Below you'll find Fermi velocity and density of states near the Fermi level for 12 crystals that contain zinc. These are calculated values. I used GPAW with r2SCAN. The mean atomic mass column comes straight from the formula, not from the calculations.

| crystal | structure | mean atomic mass (u) | mean Fermi velocity (×10⁵ m/s) | DOS within 0.2 eV of the Fermi level (states/eV per atom) |
|---|---|---|---|---|
| ZnSiN2 | P-6m2 | 30.37 | 5.172 | 0.259 |
| ZnCuO2 | P3m1 | 40.23 | 2.228 | 0.660 |
| NaZn2 | P6/mmm | 51.25 | 9.510 | 0.337 |
| TiZnNi2 | Heusler | 57.66 | 3.823 | 0.698 |
| VZn3 | Cu3Au type | 61.77 | 3.815 | 0.472 |
| ScZn2Ru | Heusler | 69.20 | 3.705 | 0.981 |
| ZnPd | CsCl type | 85.90 | 7.009 | 0.404 |
| ZnCuTe2 | P3m1 | 96.03 | 4.753 | 0.478 |
| LiZnAuSn | F-43m | 97.00 | 11.290 | 0.218 |
| LuZn | CsCl type | 120.17 | 5.393 | 0.627 |
| ZnPtSn2 | P-3m1 | 124.47 | 9.732 | 0.359 |
| ZnPt2Sn | F-43m | 143.56 | 7.457 | 0.456 |

For Fermi velocity, LiZnAuSn is at the top with 11.290 ×10⁵ m/s. ZnCuO2 is at the bottom with 2.228 ×10⁵ m/s. Fermi velocity and density of states near the Fermi level tend to go opposite ways. Where the Fermi velocity is higher, the density of states near the Fermi level is usually lower.

Compare ZnPt2Sn with ZnSiN2. ZnPt2Sn has a higher Fermi velocity (7.457 ×10⁵ m/s against 5.172 ×10⁵ m/s). Its density of states near the Fermi level, though, is higher: 0.456 states/eV per atom against 0.259 states/eV per atom. The mean Fermi velocity is 9.493 ×10⁵ m/s for the 3 crystals that contain tin. For all others it is 5.045 ×10⁵ m/s.